Table of mean nearest-neighbour distance, maximum zone-centre phonon frequency without LO shift and minimum optical phonon frequency for crystals of two elements

Calculations with r2SCAN in GPAW 26.7.0 yield the mean nearest-neighbour distance, maximum zone-centre phonon frequency without LO shift and minimum optical phonon frequency of 13 crystals of two elements, which the table collects.

| crystal | structure | mean nearest-neighbour distance (Å) | max. phonon at Γ, no LO shift (cm⁻¹) | min. optical phonon at Γ (cm⁻¹) |
|---|---|---|---|---|
| SrC2 | C2/c | 1.7553 | 1915.5 | 62.32 |
| Si3Ge | P3m1 | 2.3739 | 498.0 | 93.08 |
| SiGe | Pmna | 2.3859 | 495.5 | 81.23 |
| Si5Ge3 | Amm2 | 2.3821 | 484.8 | 82.60 |
| SiGe3 | R3m | 2.4192 | 402.6 | 74.07 |
| SiGe7 | Pmm2 | 2.4332 | 397.4 | 80.32 |
| TiAl | P4/mmm | 2.8161 | 318.0 | 280.46 |
| MgSe | wurtzite | 2.5744 | 293.9 | 60.69 |
| NaAg2 | cubic Laves | 2.9631 | 213.9 | 59.18 |
| ZnPd | P4/mmm | 2.6439 | 204.6 | 174.09 |
| LiHg3 | Cu3Au type | 3.1469 | 170.8 | 29.26 |
| TiPt3 | Cu3Au type | 2.7778 | 170.2 | 99.23 |
| HgTe | P6_422 | 2.8795 | 142.8 | -25.52 |

As a tendency, the maximum zone-centre phonon frequency without LO shift is lower in those crystals whose mean nearest-neighbour distance is larger. NaAg2 and TiPt3 depart from this pattern. The mean nearest-neighbour distance is larger for NaAg2 (2.9631 Å) than for TiPt3 (2.7778 Å), yet the maximum zone-centre phonon frequency without LO shift of NaAg2, at 213.9 cm⁻¹, is higher than the 170.2 cm⁻¹ found for TiPt3. The tendency also fails for TiAl and ZnPd. Of the two, TiAl has the larger mean nearest-neighbour distance, at 2.8161 Å against 2.6439 Å, while its maximum zone-centre phonon frequency without LO shift (318.0 cm⁻¹) is higher than that of ZnPd (204.6 cm⁻¹). With 3.1469 Å, LiHg3 has the largest mean nearest-neighbour distance of all, while the mean nearest-neighbour distance of SrC2, 1.7553 Å, is the smallest in the table. The table follows the usual convention of reporting imaginary phonon frequencies as negative values. Any such value indicates that the structure is unstable in the form considered.